# Calculated change in volume per atom, distance to the site's neighbours and substitution energy of germanium-doped crystals

Here we look at 14 germanium-doped crystals. For each one, the table gives the change in volume per atom, distance to the site's neighbours and substitution energy, calculated with PET-OMat-S using UPET.

```
crystal     crystal structure                                                             defect  change in volume (%)  mean distance to neighbours (Å)  substitution energy (eV)
RbMgBO3              P6_3/mmc                                         Ge-doped, cell of 36 atoms                 6.426                             1.81                       3.8
AlN                  wurtzite                                         Ge-doped, cell of 36 atoms                -0.012                             1.90                       3.2
Zn2PN3                 Cmc2_1                                         Ge-doped, cell of 36 atoms                 1.889                             1.86                       2.2
AlIn5As2P4                 Cm                                         Ge-doped, cell of 36 atoms                 0.897                             2.58                       1.3
GaAl3N4                  P3m1                                         Ge-doped, cell of 32 atoms                -0.580                             1.90                       1.3
Pt2Si                  I4/mmm                                         Ge-doped, cell of 24 atoms                 1.047                             2.55                       1.0
Cr3Si                   Pm-3n                                         Ge-doped, cell of 32 atoms                 0.575                             2.55                       0.9
MnCo2Si               Heusler                                         Ge-doped, cell of 32 atoms                 0.750                             2.47                       0.8
SrZn2Sb2                P-3m1                                         Ge-doped, cell of 30 atoms                -1.463                             2.55                       0.6
CoNiSi4                P4/mmm  Ge-doped, −1% biaxial strain in the (001) plane, cell of 24 atoms                 0.920                             2.36                       0.6
Al6Sb5As                   Pm                                         Ge-doped, cell of 24 atoms                -1.596                             2.48                       0.6
Au5Sn                     R32                                         Ge-doped, cell of 24 atoms                -1.021                             2.96                       0.5
Ga3In5Ir4               P-43m                                         Ge-doped, cell of 24 atoms                 0.056                             2.63                       0.2
Sn                    diamond                                         Ge-doped, cell of 32 atoms                -1.188                             2.73                       0.2
```

As a general tendency, the substitution energy is lower where the distance to the site's neighbours is larger. The trend is not followed by Ge-doped AlIn5As2P4 and Ge-doped CoNiSi4. The distance to the site's neighbours of Ge-doped AlIn5As2P4 is larger (2.58 Å, against 2.36 Å for Ge-doped CoNiSi4), while the substitution energy of Ge-doped AlIn5As2P4, at 1.3 eV, is higher than the 0.6 eV of Ge-doped CoNiSi4. Averaged over the 3 crystals that contain nitrogen, the distance to the site's neighbours is 1.89 Å. Over all the others, it is 2.52 Å. Of all the crystals in the table, Ge-doped Au5Sn has the largest distance to the site's neighbours, 2.96 Å, and Ge-doped RbMgBO3 has the smallest, 1.81 Å. We treat every defect as neutral, with energies given for atoms exchanged with the pure elements.